**Computed maximum gap near the Fermi level, distance to the site's neighbours and change in volume per atom for point defects in crystals that contain nitrogen**

The table lists the maximum gap near the Fermi level, distance to the site's neighbours and change in volume per atom of 11 point defects in crystals that contain nitrogen. All values were calculated with PBE in the unnamed plane-wave code.

```
crystal	crystal structure	defect	max. gap near the Fermi level (eV)	mean distance to neighbours (Å)	change in volume (%)
Al2InN3	P3m1	25% Sn	1.10	2.100	0.43
AlGaIn2N4	Pm	C-doped, cell of 32 atoms	0.73	2.101	0.62
AlN	wurtzite	In-doped, cell of 48 atoms	3.64	2.121	1.81
GaAlN2	P3m1	Sn-doped, cell of 32 atoms	1.94	2.126	3.67
Sc3InN4	C2/m	Ge-doped, cell of 32 atoms	0.81	2.156	-1.93
Mg2SiSnN4	I-4	S-doped, cell of 40 atoms	1.80	2.219	3.85
TaNb2N3	Cm	Mo-doped, cell of 36 atoms	0.40	2.231	-0.41
Sc2InN3	Immm	25% Zr	1.03	2.269	1.31
Al2Ga3InN6	Cm	S-doped, cell of 36 atoms	1.44	2.284	4.34
Sc4AlInN6	C2/m	Cd-doped, cell of 24 atoms	1.11	2.335	1.40
Y2Sc2InN5	C2/m	O-doped, cell of 30 atoms	0.84	2.426	-0.23
```

The change in volume per atom and the maximum gap near the Fermi level tend to rise together. For S-doped Al2Ga3InN6 and In-doped AlN the order is not as expected. S-doped Al2Ga3InN6 has a larger change in volume per atom (4.34 % against 1.81 %) and a smaller maximum gap near the Fermi level (1.44 eV against 3.64 eV). C-doped AlGaIn2N4 and O-doped Y2Sc2InN5 likewise depart from the trend. Of the two, C-doped AlGaIn2N4 has the larger change in volume per atom (0.62 % and -0.23 %). The maximum gap near the Fermi level of C-doped AlGaIn2N4 (0.73 eV) is nonetheless smaller than that of O-doped Y2Sc2InN5 (0.84 eV). For the 7 crystals that contain indium, the mean maximum gap near the Fermi level is 1.01 eV, against 1.95 eV for the rest. The largest maximum gap near the Fermi level in the table is that of In-doped AlN, 3.64 eV. The smallest is that of Mo-doped TaNb2N3, 0.40 eV.